# Table of band gaps for crystals that contain potassium

For 19 crystals that contain potassium, I calculated the band gaps with PBE0 in VASP. The results are in the table below. The structures were not relaxed in these calculations but had been relaxed with r2SCAN before. The mean atomic mass is simply derived from the formula and is not a calculated result.

```
crystal       structure  mean atomic mass (u)  band gap (eV)
KCl           rock salt                 37.27            7.3
K3ScCl4F2        I4/mmm                 34.20            6.3
K2ICl            P4/mmm                 60.14            6.1
KI            rock salt                 83.00            5.7
KLaHfTiO6         F-43m                 50.04            4.6
K3Ta2NbB2O12       Amm2                 39.29            4.5
KScSn2O6           Amm2                 41.75            3.7
RbKNb2O6         P4/mmm                 40.64            3.4
K2Na2I2O         I4/mmm                 56.28            3.4
K4Na4ICl3O2        Amm2                 36.69            3.3
K2Na2Cl2O        I4/mmm                 30.15            3.2
K2SeBr6           Fm-3m                 70.73            3.1
KBiS2              R-3m                 78.05            2.9
K2TlBi3S6          C2/m                 91.82            2.4
K4PbTe3          I4/mcm                 93.30            2.2
KTl2Bi3S6          C2/m                105.60            2.1
KMgBi            P4/nmm                 90.79            1.6
RbK2Bi          Heusler                 93.16            1.4
K3Bi              Fm-3m                 81.57            1.3
```

In the table, KCl has the largest band gap and K3Bi the smallest band gap, with values of 7.3 eV and 1.3 eV respectively. There is a general tendency for the mean atomic mass to be lower where the band gap is larger.

An exception can be seen in K2ICl, whose band gap (6.1 eV) is larger than that of K2Na2Cl2O (3.2 eV), while its mean atomic mass (60.14 u) is higher than that of K2Na2Cl2O (30.15 u). The mean band gap is 1.9 eV for the 6 crystals that contain bismuth, against 4.4 eV for the rest.

It is worth keeping in mind that not all of these crystals are necessarily possible to make. Calculations like these cannot tell, and some exist only on paper.